### Data on films with (010) faces: net spin moment per atom, work function, density of states near the Fermi level and mean nearest-neighbour distance

Below are the net spin moment per atom, work function, density of states near the Fermi level and mean nearest-neighbour distance of 6 films with (010) faces. All values come from PBE calculations run in GPAW.

| crystal | crystal structure | film | net moment per atom (μB) | work function (eV) | DOS within 0.2 eV of the Fermi level (states/eV per atom) | mean nearest-neighbour distance (Å) |
|---|---|---|---|---|---|---|
| FeCoB2(010) | Amm2 | 7.2 Å | 0.42 | 4.78 | 0.889 | 1.94 |
| CoPtSi2(010) | – | 7 Å, Co at the surface | 0.05 | 4.71 | 0.604 | 2.25 |
| Fe3Co(010) | Cmmm | 4.0 Å | 2.50 | 4.77 | 1.010 | 2.41 |
| Ti4GaSi2Ge(010) | – | 10 Å, Ge at the surface | 0.19 | 4.06 | 0.763 | 2.53 |
| NbMn(010) | Cmmm | 9.0 Å | 0.43 | 4.31 | 1.079 | 2.57 |
| Ti2Ta3W5(010) | – | 12 Å, Ti at the surface | 0.04 | 4.57 | 1.192 | 2.73 |

A larger work function is, as a rule, accompanied by a smaller mean nearest-neighbour distance. Ti2Ta3W5(010) and Ti4GaSi2Ge(010) go against this tendency. The work function of Ti2Ta3W5(010) is larger (4.57 eV against 4.06 eV), yet its mean nearest-neighbour distance is larger: 2.73 Å against 2.53 Å.

Splitting the table gives a mean work function of 4.75 eV for the 3 crystals that contain cobalt and 4.31 eV for all others. Although their work functions are close (4.78 eV for FeCoB2(010), 4.77 eV for Fe3Co(010)), the mean nearest-neighbour distance of FeCoB2(010) is 1.94 Å and that of Fe3Co(010) is 2.41 Å.